For 11 crystals of three elements, the table gives the density and volume per atom as PBE calculations in VASP yield them. The mean atomic mass does not come from the calculations but follows directly from the formula.

| crystal | structure | density (g/cm³) | mean atomic mass (u) | volume per atom (Å³) |
|---|---|---|---|---|
| ZrAl3N4 | Cmmm | 5.0 | 29 | 9.56 |
| ZnBe4Se | P6/mmm | 4.1 | 30 | 12.26 |
| MgZn2O3 | P6_3mc | 4.6 | 34 | 12.33 |
| Ga2PN | Pmmm | 4.8 | 46 | 16.03 |
| Sb2Te2O3 | R-3m | 7.3 | 78 | 17.81 |
| Al2W2O | P6/mmm | 7.5 | 88 | 19.49 |
| AlB2Sb3 | Cmc2_1 | 5.3 | 69 | 21.74 |
| La3RuN4 | P4mm | 5.5 | 72 | 21.81 |
| Si2Bi2S | I4/mmm | 7.0 | 101 | 24.06 |
| BiSbS4 | I4_1/a | 5.1 | 76 | 25.06 |
| B3Bi2Br | P4/mmm | 5.6 | 88 | 25.99 |

The mean atomic mass and the density mostly rise together in this table. MgZn2O3 and ZrAl3N4 run against this trend: MgZn2O3 has the higher mean atomic mass (34 u against 29 u), yet its density is lower, 4.6 g/cm³ against 5.0 g/cm³. The lower density of MgZn2O3 compared with ZrAl3N4 comes from a larger volume per atom: 12.33 Å³, against 9.56 Å³. This outweighs the heavier atoms of MgZn2O3. The 3 crystals that contain oxygen have a mean density of 6.5 g/cm³, the others one of 5.3 g/cm³.